The following table collects minimum direct gaps for 10 crystals of space group P4mm that contain oxygen. These are calculated values, obtained with PBE using CP2K. These calculations start from structures that had been relaxed with LDA, not with the method used for the values themselves. The mean atomic mass follows from the formula alone, so it is not among the calculated results.

```
crystal,minimum direct gap (eV),mean atomic mass (u)
ZrTiPb2O6,1.9,64.95
MgCdSn2O4,1.3,54.77
Ba2TiSnO6,3.2,53.72
Ba2ZrTiO6,2.1,50.97
Sr2HfTiO6,2.8,49.76
ZrTiSn2O6,1.6,47.25
Sr2TiSnO6,3.3,43.78
MgCdGe2O4,1.1,43.25
MgZn2CdO4,2.1,41.43
ZrTiGe2O6,2.4,38.03
```

The minimum direct gap of Sr2TiSnO6, 3.3 eV, is the largest in the table, while that of MgCdGe2O4, 1.1 eV, is the smallest. Knowing the minimum direct gap of a crystal here tells us little about its mean atomic mass.